## Table of maximum zone-centre phonon frequency without LO shift and volume per atom for crystals of two elements

The table below gives the maximum zone-centre phonon frequency without LO shift and volume per atom for 8 crystals of two elements, all of them calculated with MS2 in GPAW 26.7.0.

| crystal | structure | max. phonon at Γ, no LO shift (cm⁻¹) | volume per atom (Å³) |
|---|---|---|---|
| TlI | CsCl type | 27.86 | 36.65 |
| RbBr | rock salt | 86.10 | 41.67 |
| RbCl | rock salt | 116.51 | 36.01 |
| CuCl | zinc blende | 154.35 | 19.41 |
| TaMo | CsCl type | 231.99 | 16.37 |
| GaAs | zinc blende | 273.68 | 22.99 |
| SiGe | zinc blende | 428.64 | 21.41 |
| Li3P | P6_3/mmc | 500.58 | 14.44 |

In this set, the volume per atom is largest for RbBr and smallest for Li3P, at 41.67 Å³ and 14.44 Å³ respectively. The maximum zone-centre phonon frequency without LO shift and the volume per atom broadly run against each other in this table. A higher maximum zone-centre phonon frequency without LO shift usually comes with a smaller volume per atom. An exception is GaAs: its maximum zone-centre phonon frequency without LO shift of 273.68 cm⁻¹ is higher than that of CuCl (154.35 cm⁻¹), but its volume per atom is larger, 22.99 Å³ compared with 19.41 Å³.